## Table of minimum direct gaps for crystals of three elements

The workflow computed minimum direct gaps for 11 crystals of three elements. It used r2SCAN as the method and GPAW 26.7.0 as the program. The results are collected in the following table. The calculations start from structures that had already been relaxed with rVV10. Mean atomic masses are taken from the chemical formulas. They are not outputs of the calculations.

```
crystal   structure  minimum direct gap (eV)  mean atomic mass (u)
GeSnTe2      Pmn2_1                    0.485                   112
Mo2Te3Se       P3m1                    0.752                   109
Mo2TeS3        P3m1                    0.777                    69
B6SbN5          R32                    1.290                    21
WTeSe        P6_3mc                    1.299                   130
Ge2SeS       Pmc2_1                    1.501                    64
ZrSeS          P3m1                    1.542                    67
HfSeS          P3m1                    1.920                    97
B6AsN5          R32                    2.088                    17
B6PN5           R32                    2.352                    14
AlBN2         P-6m2                    2.934                    16
```

Of all crystals in the table, AlBN2 has the largest minimum direct gap, with 2.934 eV. GeSnTe2 has the smallest, with 0.485 eV. Crystals with a higher mean atomic mass mostly have a smaller minimum direct gap. Compare HfSeS with B6SbN5. The mean atomic mass is 97 u for HfSeS and 21 u for B6SbN5, so it is higher for HfSeS. The minimum direct gap is 1.920 eV for HfSeS and 1.290 eV for B6SbN5, which is larger for HfSeS. The 4 crystals that contain tellurium have a mean minimum direct gap of 0.828 eV. The other crystals have a mean minimum direct gap of 1.947 eV. The series B6PN5 2.352 eV, B6AsN5 2.088 eV, B6SbN5 1.290 eV replaces one element by the next one down its group. Each step lowers the minimum direct gap.